# Calculated substitution energy, distance to the site's neighbours and maximum gap near the Fermi level of germanium-doped crystals

Calculations with r2SCAN+rVV10 in the unnamed code supplied the substitution energy, distance to the site's neighbours and maximum gap near the Fermi level of the 16 germanium-doped crystals shown in the table.

```
crystal     crystal structure                      defect  substitution energy (eV)  mean distance to neighbours (Å)  max. gap near the Fermi level (eV)
Bi3SbTe5Se                 Cm  Ge-doped, cell of 40 atoms                     0.542                             3.00                               0.474
HgSe                   P3_221  Ge-doped, cell of 24 atoms                     0.623                             2.65                               0.576
WS2                  P6_3/mmc  Ge-doped, cell of 24 atoms                     3.962                             2.62                               0.661
CdSiP2                  I-42d  Ge-doped, cell of 40 atoms                     1.991                             2.58                               0.811
AlGa2In3N6                 Cm  Ge-doped, cell of 36 atoms                     1.499                             1.90                               0.948
Sb2S3                    Pnma  Ge-doped, cell of 40 atoms                     1.768                             2.54                               0.966
ZnSe                 wurtzite  Ge-doped, cell of 36 atoms                     2.367                             2.67                               1.110
In2O3                    R-3c  Ge-doped, cell of 40 atoms                     1.284                             1.96                               1.616
ZnS               zinc blende  Ge-doped, cell of 32 atoms                     2.765                             2.57                               1.684
LiNbO3                    R3c  Ge-doped, cell of 40 atoms                     5.094                             2.24                               1.795
MgSe              zinc blende  Ge-doped, cell of 54 atoms                     3.459                             2.70                               1.806
SiC                    P6_3mc  Ge-doped, cell of 32 atoms                     1.384                             1.95                               2.533
Ta2O5                    C2/c  Ge-doped, cell of 28 atoms                     7.197                             1.90                               2.919
GaBO3                    R-3c  Ge-doped, cell of 40 atoms                     5.682                             1.77                               3.208
YGaO3                    Pnma  Ge-doped, cell of 40 atoms                     3.281                             2.01                               4.075
ZrSiO4               I4_1/amd  Ge-doped, cell of 36 atoms                     3.976                             1.72                               5.233
```

Ge-doped ZrSiO4 shows the largest maximum gap near the Fermi level in the table (5.233 eV), while Ge-doped Bi3SbTe5Se shows the smallest maximum gap near the Fermi level (0.474 eV). As the distance to the site's neighbours increases, the maximum gap near the Fermi level tends to decrease. Ge-doped MgSe has a larger distance to the site's neighbours than Ge-doped AlGa2In3N6 (2.70 Å against 1.90 Å), yet its maximum gap near the Fermi level is larger, at 1.806 eV against 0.948 eV. Averaged over the 6 crystals that contain oxygen, the maximum gap near the Fermi level is 3.141 eV, compared with 1.157 eV for the remaining entries.

The energies listed apply to neutral defects, taking the pure elements as the source and sink of exchanged atoms.